Consider the 11 sheets that contain sulfur in the table below, whose ionisation energy and band gap have been obtained from HSEsol calculations run in VASP. The calculations were done on structures relaxed beforehand with a separate method, PBE+D3(BJ).

| crystal | form | ionisation energy (eV) | band gap (eV) |
|---|---|---|---|
| WSeS | 4 layers | 5.63 | 1.324 |
| WMoS4 | 2 layers | 5.82 | 1.843 |
| Sb2S3 | single layer | 6.18 | 1.137 |
| ZrS2 | parallel, S over Zr | 6.95 | 1.651 |
| In2S3 | parallel, S over a deeper S | 7.34 | 1.527 |
| PtS2 | 4 layers | 5.76 | 0.865 |
| Al2SeS | single layer | 6.65 | 2.773 |
| WS2 | 2 layers | 5.71 | 1.915 |
| MoS2 | parallel, S over S | 6.18 | 2.172 |
| SnS2 | parallel, S over S | 7.37 | 2.237 |
| ZrSnS4 | single layer | 7.19 | 1.012 |

If we compare the band gap with the ionisation energy, no clear pattern emerges from these crystals. Taking the 3 crystals that contain tungsten as one group, we find a mean ionisation energy of 5.72 eV, and for all other crystals 6.70 eV.